Here we look at 7 antimony-doped crystals. For each one, the table gives the change in volume per atom and density of states near the Fermi level, calculated with r2SCAN using VASP 6.6.1.

\begin{tabular}{lrrrr}
\hline
crystal & crystal structure & defect & change in volume (\%) & DOS within 0.4 eV of the Fermi level (states/eV per atom) \\
\hline
RuO2 & Pa-3 & Sb-doped, cell of 24 atoms & 2.09 & 0.551 \\
Rh2As & antifluorite & Sb-doped, cell of 24 atoms & 2.08 & 0.378 \\
Fe3Ge & Cu3Au type & Sb-doped, cell of 32 atoms & 1.82 & 0.458 \\
Ta5NbN6 & Pm & Sb-doped, cell of 24 atoms & 1.76 & 0.145 \\
NbN & WC type & Sb-doped, cell of 36 atoms & 1.21 & 0.081 \\
TaC & rock salt & Sb-doped, cell of 54 atoms & 0.84 & 0.261 \\
NaSn5 & P-42\_1m & Sb-doped, cell of 24 atoms & -0.04 & 0.219 \\
\hline
\end{tabular}

- Crystals with a larger change in volume per atom mostly have a higher density of states near the Fermi level as well.
- Here is one case that does not fit: the change in volume per atom is 1.76 % for Sb-doped Ta5NbN6 and 0.84 % for Sb-doped TaC, while the density of states near the Fermi level is 0.145 states/eV per atom for Sb-doped Ta5NbN6 and 0.261 states/eV per atom for Sb-doped TaC, so Sb-doped Ta5NbN6 has the lower density of states near the Fermi level of the two.
- We find the same kind of exception for Sb-doped NbN and Sb-doped NaSn5. With 1.21 %, Sb-doped NbN has the larger change in volume per atom, while Sb-doped NaSn5 has −0.04 %. The density of states near the Fermi level of Sb-doped NbN, however, is lower: 0.081 states/eV per atom against 0.219 states/eV per atom for Sb-doped NaSn5.